### Calculated lattice parameter a, density and formation energy of crystals of space group P6/mmm that contain silver

The lattice parameter a, density and formation energy given here for 10 crystals of space group P6/mmm that contain silver were obtained by calculation, with PBEsol as the method and VASP 6.6.1 as the code. The mean atomic mass listed here is derived from the formula, not computed by the workflow.

| crystal | a (Å) | mean atomic mass (u) | density (g/cm³) | formation energy (eV/atom) |
|---|---|---|---|---|
| AgRu3Si2 | 5.366 | 77.88 | 8.5 | 0.1419 |
| YAg5 | 5.427 | 104.71 | 8.9 | -0.1203 |
| ZrAg3B2 | 5.475 | 72.74 | 8.6 | 0.4812 |
| NaLaAg10 | 5.511 | 103.38 | 8.5 | -0.0698 |
| KYAg10 | 5.527 | 100.56 | 8.3 | -0.0218 |
| LaAg5 | 5.529 | 113.04 | 9.2 | -0.1591 |
| EuAg5 | 5.535 | 115.22 | 9.4 | -0.1693 |
| YAg3Si2 | 5.545 | 78.11 | 7.2 | -0.1543 |
| GdAg3Si2 | 5.574 | 89.50 | 8.1 | -0.1552 |
| LaAg3Si2 | 5.711 | 86.45 | 7.5 | -0.1857 |

Of the crystals in the table, LaAg3Si2 has the largest lattice parameter a, at 5.711 Å, and AgRu3Si2 the smallest lattice parameter a, at 5.366 Å. Comparing the columns shows that a lower formation energy mostly accompanies a larger lattice parameter a, even if the pattern has exceptions. The tendency does not hold for KYAg10 and YAg5. Here the crystal with the larger lattice parameter a is KYAg10 (5.527 Å against 5.427 Å), but the formation energy of KYAg10 (-0.0218 eV/atom) is higher than that of YAg5 (-0.1203 eV/atom).